### Band gap and effective electron mass for a set of crystals that contain platinum

For 8 crystals that contain platinum, the table gives band gap and effective electron mass. The values come from r2SCAN calculations that I run in the unnamed code.

```
crystal                 band gap (eV)  electron mass (mₑ)
SrPtTeO6 (P312)                  2.72                2.55
Ti4NiPt3Ge4 (P-43m)              0.81                1.25
Zr4PdPt3Ge4 (P-43m)              1.08                0.92
HfPtSn (half-Heusler)            1.05                0.75
Zr2Hf4Ni3Pt3Ge6 (Pmm2)           0.47                0.63
SrPtS2O (Cmcm)                   0.45                0.61
Cs2PtI6 (Fm-3m)                  0.75                0.41
PtSnSe4 (Imma)                   0.52                0.36
```

The effective electron mass is largest for SrPtTeO6, at 2.55 mₑ, and smallest for PtSnSe4, at 0.36 mₑ. As a rule, though not a strict one, a crystal with a larger band gap also has a larger effective electron mass. Against this tendency, Cs2PtI6 has a larger band gap than Zr2Hf4Ni3Pt3Ge6 (0.75 eV against 0.47 eV) and yet a smaller effective electron mass (0.41 mₑ against 0.63 mₑ).